### Exercise on crystals of space group P4/nmm: band gap, effective electron mass and formation energy

For this exercise we calculated the band gap, effective electron mass and formation energy of 16 crystals of space group P4/nmm with PBEsol, using VASP 6.6.1, and collected the results in the table.

| crystal | band gap (eV) | electron mass (mₑ) | formation energy (eV/atom) |
|---|---|---|---|
| Li2ZrSiO5 | 4.7 | 1.069 | -2.88 |
| LaClO | 4.0 | 0.701 | -3.27 |
| BaIF | 3.8 | 0.462 | -3.00 |
| Na2InH4BrO4 | 3.3 | 0.408 | -1.38 |
| Na2InH4IO4 | 3.1 | 0.372 | -1.33 |
| KLiTe | 2.5 | 0.239 | -1.07 |
| CsKS | 2.4 | 0.295 | -1.07 |
| KYTiO4 | 2.2 | 0.767 | -3.10 |
| KTiBiO4 | 2.2 | 0.838 | -2.22 |
| LaMgScO4 | 2.1 | 0.735 | -3.11 |
| CsRbSe | 1.8 | 0.320 | -1.07 |
| SrAgHS | 1.3 | 0.247 | -0.83 |
| LaCuTeO | 1.1 | 0.427 | -1.94 |
| SrAgSBr | 0.9 | 0.334 | -1.24 |
| HfPbN2 | 0.6 | 0.194 | -0.84 |
| RbAgO | 0.5 | 0.637 | -0.26 |

Compare the effective electron mass with the formation energy: where the first is larger, the second is usually lower. Compare RbAgO with SrAgSBr. Although RbAgO has the larger effective electron mass of the two (0.637 mₑ against 0.334 mₑ), its formation energy of -0.26 eV/atom is higher than the -1.24 eV/atom of SrAgSBr. The effective electron mass is largest for Li2ZrSiO5, at 1.069 mₑ, and smallest for HfPbN2, at 0.194 mₑ.